Calculated maximum atomic spin moments for 10 crystals that contain manganese. Method PBEsol, program FLEUR. The mean atomic mass needs no calculation and is given from the formula.

```
crystal              mean atomic mass (u)  max. spin moment of an atom (μB)
Mg3Mn2Ni (P4/mmm)                   40.25                              3.21
Mn3Zn4Cr (P4/mmm)                   59.79                              2.87
Mn3FeSi4 (R3)                       41.62                              0.73
MnFeRh2 (Heusler)                   79.15                              3.54
MnFe2Ni7Pd2 (Pmm2)                  65.86                              3.29
LaMnSi2 (Cmcm)                      62.50                              1.81
Mn2NiHg3 (P4/mmm)                  128.39                              3.69
MnCo2Sn (Heusler)                   72.88                              3.10
MnFeNi2 (P-6m2)                     57.04                              2.20
TiMnCo4Pb2 (P4/nmm)                 94.12                              3.32
```

Of all entries, Mn2NiHg3 has the largest maximum atomic spin moment and Mn3FeSi4 the smallest (3.69 μB and 0.73 μB). Crystals with a higher mean atomic mass mostly have a larger maximum atomic spin moment as well. LaMnSi2 and Mg3Mn2Ni go against the trend. Mean atomic mass: 62.50 u and 40.25 u. Maximum atomic spin moment: 1.81 μB and 3.21 μB, so the maximum atomic spin moment of LaMnSi2 is smaller.